# Properties of crystals that contain sulfur: minimum direct gaps

The table below lists the minimum direct gaps of 9 crystals that contain sulfur, calculated with DD-PBE0 in the unnamed plane-wave code. For the relaxation of the structures, which was done first, r2SCAN was used. The mean atomic mass is not a calculated result but follows directly from the chemical formula.

\begin{tabular}{lrrr}
\hline
crystal & structure & minimum direct gap (eV) & mean atomic mass (u) \\
\hline
Ga2Se2S & Imm2 & 2.5 & 66 \\
In2Se2S & Imm2 & 1.8 & 84 \\
AlAuS2 & I-42d & 1.9 & 72 \\
AlAgS2 & I-42d & 3.4 & 50 \\
AlGaS5 & I-4 & 2.9 & 37 \\
LiAlS2 & I-42d & 5.3 & 25 \\
Al2Se2S & Imm2 & 3.7 & 49 \\
ScCuS2 & I-42d & 2.3 & 43 \\
NaAlS2 & I-42d & 5.6 & 29 \\
\hline
\end{tabular}

At 5.6 eV, NaAlS2 has the largest minimum direct gap in the table, and In2Se2S, at 1.8 eV, has the smallest. Crystals with a larger minimum direct gap generally have a lower mean atomic mass. Against this tendency, the mean atomic mass of AlAgS2 is higher than that of ScCuS2, 50 u as opposed to 43 u, even though AlAgS2 has the larger minimum direct gap of the two (3.4 eV as opposed to 2.3 eV). For the series Al2Se2S 3.7 eV, Ga2Se2S 2.5 eV, In2Se2S 1.8 eV, whose members differ only in one element taken from successive periods of the same group, the minimum direct gap decreases at every step. For the 6 crystals that contain aluminium, the mean minimum direct gap comes to 3.8 eV, whereas the other crystals average 2.2 eV.